The 11 crystals that contain bismuth in this table are compared by effective electron mass and band gap. The calculations used PBEsol and were run in Quantum ESPRESSO 7.5. The mean atomic masses are determined by the formulas, not by the calculations.

| crystal | electron mass (mₑ) | band gap (eV) | mean atomic mass (u) |
|---|---|---|---|
| Na2VBiO6 (R3) | 0.551 | 1.10 | 40.2 |
| Li2NbBiO6 (Fm-3m) | 0.271 | 0.93 | 41.2 |
| Al2GaBiO6 (Pm) | 3.150 | 2.34 | 42.9 |
| KBiF6 (P4_2/mcm) | 1.359 | 2.95 | 45.3 |
| Sc2InBiO6 (Cm) | 1.461 | 2.40 | 51.0 |
| Sr2ScBiO6 (R-3) | 0.649 | 2.09 | 52.5 |
| ScAlBi2O6 (C2/m) | 0.220 | 1.45 | 58.6 |
| K2TlBiCl6 (Fm-3m) | 0.267 | 1.71 | 70.4 |
| Rb2TlBiCl6 (Fm-3m) | 0.269 | 1.73 | 79.7 |
| Cs2TlBiCl6 (Fm-3m) | 0.272 | 1.75 | 89.2 |
| TaPb2BiO6 (R-3) | 0.693 | 1.90 | 90.0 |

No crystal in the table exceeds the effective electron mass of Al2GaBiO6, which is 3.150 mₑ, and none falls below that of ScAlBi2O6, which is 0.220 mₑ. There is a general tendency for the band gap to be larger where the effective electron mass is larger. Na2VBiO6 and Rb2TlBiCl6 run against this tendency. Although the effective electron mass of Na2VBiO6 is larger, 0.551 mₑ as against 0.269 mₑ, its band gap (1.10 eV) is smaller than that of Rb2TlBiCl6 (1.73 eV). The tendency is also broken by Li2NbBiO6 and ScAlBi2O6. Although the effective electron mass of Li2NbBiO6 is larger, at 0.271 mₑ against 0.220 mₑ, its band gap of 0.93 eV is smaller than the 1.45 eV of ScAlBi2O6. Among the 3 crystals that contain chlorine, the effective electron mass averages 0.269 mₑ, and among the others it averages 1.044 mₑ.